### Calculated electronic permittivity and minimum optical phonon frequency of crystals of space group P6_3/mmc

Table 1 lists the electronic permittivity and minimum optical phonon frequency of 9 crystals of space group P6_3/mmc. I calculated all values with r2SCAN in the unnamed plane-wave code.

| crystal | electronic relative permittivity | min. optical phonon at Γ (cm⁻¹) |
|---|---|---|
| MgS2 | 5.411 | 39.4 |
| GaCuO2 | 5.472 | 52.9 |
| SrO | 3.156 | 125.9 |
| AlAuS2 | 7.019 | 34.9 |
| AlAgS2 | 6.352 | 17.3 |
| LiAlS2 | 4.538 | -154.8 |
| CsYO2 | 3.599 | -76.0 |
| AlCuS2 | 6.266 | 26.0 |
| LiLaO2 | 3.322 | 21.3 |

Knowing the minimum optical phonon frequency of a crystal here gives no clear indication of its electronic permittivity. Of the crystals in the table, 5 contain sulfur. Their electronic permittivity averages 5.917, against 3.887 for all others. Negative values in the table of phonon frequencies stand for imaginary frequencies. Where they appear, the structure is not stable in the form considered here.